Crystals of two elements compared by volume per atom and maximum zone-centre phonon frequency without LO shift

For 11 crystals of two elements, the volume per atom and maximum zone-centre phonon frequency without LO shift were calculated with EAM in LAMMPS. The results are listed in the table below. No calculation is involved in the mean atomic mass, which follows from the composition given by the formula.

| crystal | structure | mean atomic mass (u) | volume per atom (Å³) | max. phonon at Γ, no LO shift (cm⁻¹) |
|---|---|---|---|---|
| FeCo7 | Pmm2 | 59 | 11.15 | 317 |
| Ni3Pd | C2/m | 71 | 12.02 | 288 |
| Co3Cu5 | P-6m2 | 62 | 12.79 | 290 |
| Ni5Au3 | I4/mmm | 111 | 13.32 | 225 |
| CoW | CsCl type | 121 | 13.76 | 240 |
| Al5Cu6 | C2/c | 47 | 14.36 | 372 |
| WMo | Cmme | 140 | 15.78 | 271 |
| AgMo7 | Im-3m | 97 | 15.94 | 276 |
| TaW | Cmme | 182 | 16.81 | 208 |
| TaW3 | P4_2/mmc | 183 | 17.07 | 263 |
| TiAg | P4/nmm | 78 | 17.70 | 258 |

There is a general tendency for the mean atomic mass to be lower where the maximum zone-centre phonon frequency without LO shift is higher. TaW3 and Ni5Au3 run against this tendency. Although the maximum zone-centre phonon frequency without LO shift of TaW3 is higher, 263 cm⁻¹ as against 225 cm⁻¹, its mean atomic mass (183 u) is higher than that of Ni5Au3 (111 u).

In the same way, the mean atomic mass of WMo (140 u) is higher than that of TiAg (78 u), even though WMo has the higher maximum zone-centre phonon frequency without LO shift of the two (271 cm⁻¹ and 258 cm⁻¹ respectively). Al5Cu6 has the highest maximum zone-centre phonon frequency without LO shift in the table (372 cm⁻¹). The lowest maximum zone-centre phonon frequency without LO shift is found for TaW (208 cm⁻¹).